### The substitution energy and maximum gap near the Fermi level of gallium-doped crystals

This table gives 13 gallium-doped crystals and their substitution energy and maximum gap near the Fermi level. All values come from PBEsol calculations run in VASP 6.6.1.

| crystal | crystal structure | defect | substitution energy (eV) | max. gap near the Fermi level (eV) |
|---|---|---|---|---|
| SiGe | zinc blende | Ga-doped, cell of 32 atoms | 0.13 | 0.4 |
| Zn2CdHgS4 | P3m1 | Ga-doped, cell of 32 atoms | 1.05 | 0.4 |
| CrCuSnS4 | Imma | Ga-doped, cell of 28 atoms | 0.01 | 0.5 |
| AlCuTe2 | I-42d | Ga-doped, cell of 32 atoms | 0.23 | 0.9 |
| HfSiC2 | Cmc2_1 | Ga-doped, +1.5% biaxial strain in the (10-10) plane, cell of 32 atoms | 1.66 | 1.0 |
| CdZnS2 | P-4m2 | Ga-doped, cell of 32 atoms | 0.92 | 1.3 |
| Li2AlInSe4 | I-4 | Ga-doped, cell of 32 atoms | 0.71 | 2.1 |
| Si2GeSnO8 | Immm | Ga-doped, cell of 48 atoms | 0.34 | 2.6 |
| C | I4_1/amd | Ga-doped, −1% biaxial strain in the (001) plane, cell of 32 atoms | 8.34 | 2.8 |
| SrSiO3 | cubic perovskite | Ga-doped, cell of 40 atoms | 3.17 | 2.9 |
| Al2PbO4 | Ama2 | Ga-doped, cell of 42 atoms | 2.88 | 3.9 |
| ScAlO3 | Pnma | Ga-doped, cell of 40 atoms | 4.76 | 4.2 |
| LiAlO2 | P4_12_12 | Ga-doped, cell of 32 atoms | 2.87 | 4.4 |

The 5 crystals that contain oxygen have a mean maximum gap near the Fermi level of 3.6 eV. The others have a mean of 1.2 eV. Most crystals with a larger maximum gap near the Fermi level also show a higher substitution energy. The tendency does not hold for Ga-doped LiAlO2 and Ga-doped C. The maximum gap near the Fermi level of Ga-doped LiAlO2 is larger: 4.4 eV against 2.8 eV. But its substitution energy is lower: 2.87 eV against 8.34 eV. An additional exception involves Ga-doped Si2GeSnO8 and Ga-doped Zn2CdHgS4. Ga-doped Si2GeSnO8 has a larger maximum gap near the Fermi level, with 2.6 eV against 0.4 eV for Ga-doped Zn2CdHgS4. Its substitution energy of 0.34 eV is nevertheless lower than the 1.05 eV of Ga-doped Zn2CdHgS4.

The energies refer to neutral defects, with atoms exchanged with the pure elements.